# Point defects in crystals that contain nitrogen: computed distance to the site's neighbours and change in volume per atom

The table lists 9 point defects in crystals that contain nitrogen. For each, it gives the distance to the site's neighbours and change in volume per atom. The values were calculated with PET-MAD-S 1.6 in UPET.

```
crystal   crystal structure                      defect  mean distance to neighbours (Å)  change in volume (%)
Ti4CN3                 Pmmm                    16.7% Cl                            2.407                   7.3
MoN                P6_3/mmc                      25% Na                            2.450                   5.2
Ti3CN2                P-3m1                     12.5% P                            2.292                   4.3
W2Mo3N5               P-6m2                     6.67% P                            2.378                   3.7
TaNbN                  P3m1  Sb-doped, cell of 27 atoms                            2.648                   1.5
Ga2InN3                  R3  Cd-doped, cell of 24 atoms                            2.188                   0.4
YSc2InN4              I-4m2  Hf-doped, cell of 32 atoms                            2.248                   0.3
Nb4N3                I4/mmm                     6.67% O                            2.294                   0.2
B2PN                   P3m1  Si-doped, cell of 48 atoms                            1.923                   0.0
```

The largest distance to the site's neighbours belonged to Sb-doped TaNbN. It came to 2.648 Å. The smallest belonged to Si-doped B2PN, at 1.923 Å. A larger change in volume per atom generally went with a larger distance to the site's neighbours. This was a tendency, not a strict rule. Ti4CN3 with 16.7% Cl went against this. Its change in volume per atom was larger than that of Sb-doped TaNbN (7.3 % against 1.5 %). Yet its distance to the site's neighbours was smaller: 2.407 Å against 2.648 Å.